**Crystals that contain nitrogen: Poisson's ratio and shear modulus**

Calculations with LAK in VASP gave Poisson's ratio and shear modulus for 11 crystals that contain nitrogen. The results are listed below.

```
crystal    structure  Poisson's ratio  shear modulus (GPa)
BN       zinc blende             0.11                  411
TiN        rock salt             0.22                  187
ScN        rock salt             0.19                  170
Sc3InN4        Pm-3m             0.22                  141
YScAlN3         P3m1             0.25                  120
ScInN2        P4/mmm             0.24                  118
GaN        rock salt             0.24                  115
TaN        rock salt             0.36                  105
ScIn3N4        Pm-3m             0.25                  103
GaN      zinc blende             0.28                   89
YGaN2          P-4m2             0.37                   38
```

A higher Poisson's ratio mostly goes with a lower shear modulus. YScAlN3 does not follow this. Its Poisson's ratio is higher than that of GaN (rock salt), 0.25 against 0.24. Yet its shear modulus is higher: 120 GPa against 115 GPa.